Worked example: the ionisation energy and mean nearest-neighbour distance of films with (010) faces

The following table gives calculated values for the ionisation energy and mean nearest-neighbour distance of 13 films with (010) faces. The calculations were carried out in the unnamed plane-wave code with r2SCAN.

<table>
<tr><th>crystal</th><th>crystal structure</th><th>film</th><th>ionisation energy (eV)</th><th>mean nearest-neighbour distance (Å)</th></tr>
<tr><td>CaF2(010)</td><td>Pnma</td><td>5.3 Å</td><td>8.7</td><td>2.20</td></tr>
<tr><td>TiO2(010)</td><td>Pbca</td><td>9.3 Å</td><td>8.2</td><td>1.85</td></tr>
<tr><td>SnSiO4(010)</td><td>Cmmm</td><td>13.0 Å</td><td>7.6</td><td>1.84</td></tr>
<tr><td>LaTaO4(010)</td><td>P2/c</td><td>5.7 Å</td><td>7.1</td><td>1.96</td></tr>
<tr><td>InBiS2(010)</td><td>P2_1/m</td><td>11.1 Å</td><td>5.3</td><td>2.57</td></tr>
<tr><td>Ga2InAsP2(010)</td><td>Imm2</td><td>12.0 Å</td><td>5.3</td><td>2.40</td></tr>
<tr><td>Na2HfZnO4(010)</td><td>C2/m</td><td>6.3 Å</td><td>5.1</td><td>2.06</td></tr>
<tr><td>Sc2Ge2Te4Se(010)</td><td>Cm</td><td>11.5 Å</td><td>5.1</td><td>2.71</td></tr>
<tr><td>AgSbSe(010)</td><td>Pnma</td><td>6.4 Å</td><td>5.1</td><td>2.55</td></tr>
<tr><td>Ge2BiSbTe5(010)</td><td>Cm</td><td>9.1 Å</td><td>4.7</td><td>2.78</td></tr>
<tr><td>TlAgTe(010)</td><td>Pnma</td><td>7.3 Å</td><td>4.7</td><td>2.91</td></tr>
<tr><td>GeSnSb2Te5(010)</td><td>Cm</td><td>6.2 Å</td><td>4.6</td><td>2.78</td></tr>
<tr><td>SnPb4Te2S3(010)</td><td>I4mm</td><td>12.5 Å</td><td>3.9</td><td>2.82</td></tr>
</table>

The mean nearest-neighbour distance ranges from 1.84 Å for SnSiO4(010) to 2.91 Å for TlAgTe(010). There is a general tendency for the ionisation energy to be lower where the mean nearest-neighbour distance is larger. Not every crystal fits this picture. For InBiS2(010) the mean nearest-neighbour distance is 2.57 Å, which is larger than the 2.06 Å of Na2HfZnO4(010), but for Na2HfZnO4(010) the ionisation energy is 5.1 eV, and that of InBiS2(010), 5.3 eV, is higher.